### Formation energy and volume per atom across crystals that contain antimony

The numbers below are calculated, not measured. They give formation energy and volume per atom for 11 crystals that contain antimony, from MACE-MPA-0 runs in MACE 0.3.16. The mean atomic mass column comes straight from the formula, not from the calculations.

```
crystal        structure  mean atomic mass (u)  formation energy (eV/atom)  volume per atom (Å³)
Al3SbAsP            Pmm2                 51.43                      −0.393                  24.2
SrHfNi2Sb2           R3m                104.50                      −0.658                  22.6
Ge2BiSbTe4Se          Cm                118.37                      −0.146                  32.3
Al3In3Sb4P2         P3m1                 81.20                      −0.183                  29.5
Cd2Ge2Sb3P            C2                 95.79                       0.005                  29.8
InGeSbS4           I-4m2                 62.49                      −0.233                  22.9
BaSrSb6           P4/mmm                119.44                      −0.411                  30.6
AlBSbAs              R3m                 58.62                       0.042                  21.0
K2SrSb2O7         I4/mmm                 43.44                      −1.977                  15.0
Al8In2SbAs4P5         Cm                 51.09                      −0.439                  23.5
BiSbTe3             C2/m                142.71                      −0.046                  35.7
```

K2SrSb2O7 has the smallest volume per atom here, 15.0 Å³. At the other end is BiSbTe3, with 35.7 Å³. Crystals with a higher mean atomic mass mostly have a larger volume per atom as well. It's a tendency, not a rule. SrHfNi2Sb2 and Al3SbAsP go against this. SrHfNi2Sb2 has the higher mean atomic mass of the two (104.50 u against 51.43 u), but its volume per atom is smaller: 22.6 Å³ against 24.2 Å³. These calculations do not show whether all of these crystals can be made. Some exist only on paper.